Computed ionisation energy and band gap of single layers that contain bromine

For 14 single layers that contain bromine, I calculated the ionisation energy and band gap with HSEsol, using VASP 6.6.1. The values are collected below. These values refer to structures relaxed beforehand with PBEsol.

```
crystal     ionisation energy (eV)  band gap (eV)
AlGaPBr                      5.779           0.95
Al2PBr                       5.232           1.01
GeSnPBr                      5.512           1.23
CdGeBr6                      7.825           2.64
CdGeBr4Cl2                   7.986           2.98
ZnHgBr4                      7.582           3.07
CrBr3                        7.526           3.23
CrBr2Cl                      7.749           3.40
CdGeBr2Cl4                   8.288           3.46
BiBr3                        7.858           3.79
InBiBr6                      7.777           3.89
InBr3                        8.167           4.22
ZnCdBr4                      7.902           4.64
CaZnBr4                      8.205           4.69
```

On the whole, the band gap follows the ionisation energy: where the ionisation energy is higher, the band gap is usually larger too. This does not hold for CdGeBr4Cl2 and InBiBr6. Although the ionisation energy of CdGeBr4Cl2 is higher (7.986 eV compared with 7.777 eV), its band gap is smaller (2.98 eV compared with 3.89 eV).